## Comparing minimum direct gaps across crystals that contain lithium

Below are 10 crystals that contain lithium. Their minimum direct gaps come from calculations with PBE0 in PySCF. The structures used here come from an earlier relaxation with PBE. The mean atomic mass is fixed by the formula. The calculations do not change it.

\begin{tabular}{lrrr}
\hline
crystal & structure & minimum direct gap (eV) & mean atomic mass (u) \\
\hline
LiSbTeSe & P3m1 & 1.99 & 83.82 \\
BaLiBi & P-6m2 & 1.46 & 117.75 \\
LiCuCl2 & P3m1 & 3.35 & 35.35 \\
Li2O & antifluorite & 7.53 & 9.96 \\
Li3Bi & P6\_3/mmc & 2.09 & 57.45 \\
BaLiP & P-6m2 & 2.06 & 58.41 \\
Li2Te & antifluorite & 4.46 & 47.16 \\
BaLiAs & P-6m2 & 1.91 & 73.06 \\
Li2CuTeS3I & Cm & 2.98 & 53.51 \\
Li2S & antifluorite & 5.97 & 15.31 \\
\hline
\end{tabular}

Of all the crystals, Li2O has the largest minimum direct gap (7.53 eV). BaLiBi has the smallest minimum direct gap (1.46 eV). The minimum direct gap and the mean atomic mass tend to move in opposite directions. A crystal with a larger minimum direct gap usually has a lower mean atomic mass.

LiSbTeSe and BaLiAs go against this trend. The minimum direct gap of LiSbTeSe is larger (1.99 eV against 1.91 eV). But its mean atomic mass is higher (83.82 u against 73.06 u). Taking only the 3 crystals that contain barium, the mean minimum direct gap is 1.81 eV. Taking all the others, it is 4.05 eV.